# Maximum gap near the Fermi level, defect formation energy and maximum shift of a host atom for a set of lithium interstitials

Using VASP with PBEsol, maximum gap near the Fermi level, defect formation energy and maximum shift of a host atom were computed for 11 lithium interstitials, and these values make up the table below.

```
crystal	crystal structure	defect	max. gap near the Fermi level (eV)	defect formation energy (eV)	max. shift of a host atom (Å)
KMgF3	cubic perovskite	Li interstitial, cell of 41 atoms	7.0	3.17	0.366
Ge3Sn3N8	P-6	Li interstitial, cell of 29 atoms	0.5	-0.50	0.230
MgZnO2	R-3m	Li interstitial, cell of 29 atoms	2.5	2.81	0.335
YScInN3	P3m1	Li interstitial, cell of 25 atoms	1.2	2.44	0.247
Cd6SeS5	Cm	Li interstitial, cell of 25 atoms	0.8	-0.15	0.177
Ge3N4	I-43d	Li interstitial, cell of 29 atoms	1.8	2.38	0.215
Li3BrO	Pm-3m	Li interstitial, cell of 41 atoms	4.2	3.16	0.937
Se	P3_221	Li interstitial, cell of 28 atoms	0.2	-0.53	0.262
Y2O3	Ia-3	Li interstitial, cell of 41 atoms	3.7	1.43	0.245
Si2GeN4	Cc	Li interstitial, cell of 29 atoms	3.1	3.47	0.227
PbTe	rock salt	Li interstitial, cell of 33 atoms	0.6	-0.29	0.268
```

Defect formation energy and maximum gap near the Fermi level tend to move together here, a higher defect formation energy mostly coming with a larger maximum gap near the Fermi level. Against the tendency, the Li interstitial in MgZnO2 combines a higher defect formation energy than the Li interstitial in Y2O3 (2.81 eV against 1.43 eV) with a maximum gap near the Fermi level that is smaller (2.5 eV against 3.7 eV).

The Li interstitial in Si2GeN4 and the Li interstitial in Li3BrO do not follow the tendency either. Here the Li interstitial in Si2GeN4 has the higher defect formation energy, at 3.47 eV against 3.16 eV for the Li interstitial in Li3BrO, while its maximum gap near the Fermi level is smaller, with 3.1 eV against 4.2 eV. At the top of the range stands the Li interstitial in Si2GeN4, with a defect formation energy of 3.47 eV. At the bottom stands the Li interstitial in Se, with -0.53 eV. The defects are neutral, and their energies are for atoms exchanged with the pure elements.